Computed degree of spin polarisation near the Fermi level, net spin moment per atom and density of states near the Fermi level for crystals of space group Amm2

The following table gives the degree of spin polarisation near the Fermi level, net spin moment per atom and density of states near the Fermi level of 12 crystals of space group Amm2, as calculated with PBE in VASP.

| crystal | degree of spin polarisation (%) | net moment per atom (μB) | DOS within 0.2 eV of the Fermi level (states/eV per atom) |
|---|---|---|---|
| Zr3VCN3 | 11.13 | 0.099 | 0.394 |
| TiFe2SnH2 | 40.16 | 0.392 | 0.601 |
| Fe3CoNiPt | 60.09 | 1.770 | 0.901 |
| Co9Rh | 64.11 | 1.550 | 0.907 |
| Zn3CuO4 | 65.66 | 0.121 | 0.388 |
| Fe5NiGeSn | 15.73 | 1.454 | 0.675 |
| MnCoB2 | 36.80 | 0.442 | 0.714 |
| ZrCo2SnH6 | 4.02 | 0.045 | 0.466 |
| ZrTiFe2H2 | 16.54 | 0.091 | 0.769 |
| Mn3Co3Sn2 | 37.76 | 1.436 | 1.057 |
| Be3CuO4 | 77.61 | 0.124 | 0.310 |
| FeRuP | 6.24 | 0.701 | 0.887 |

- Of the crystals in the table, Fe3CoNiPt had the largest net spin moment per atom, at 1.770 μB, and ZrCo2SnH6 the smallest, at 0.045 μB.
- Crystals with a larger net spin moment per atom generally also had a higher density of states near the Fermi level.
- This did not hold for TiFe2SnH2 and ZrTiFe2H2. The net spin moment per atom of TiFe2SnH2, 0.392 μB, exceeded that of ZrTiFe2H2, 0.091 μB, but the density of states near the Fermi level of TiFe2SnH2 was lower, at 0.601 states/eV per atom against 0.769 states/eV per atom.
- A mean net spin moment per atom of 0.078 μB was found for the 3 crystals that contain zirconium, and one of 0.888 μB for the rest.

Calculations of this kind did not establish whether all of these crystals could be made, and some of them existed only on paper.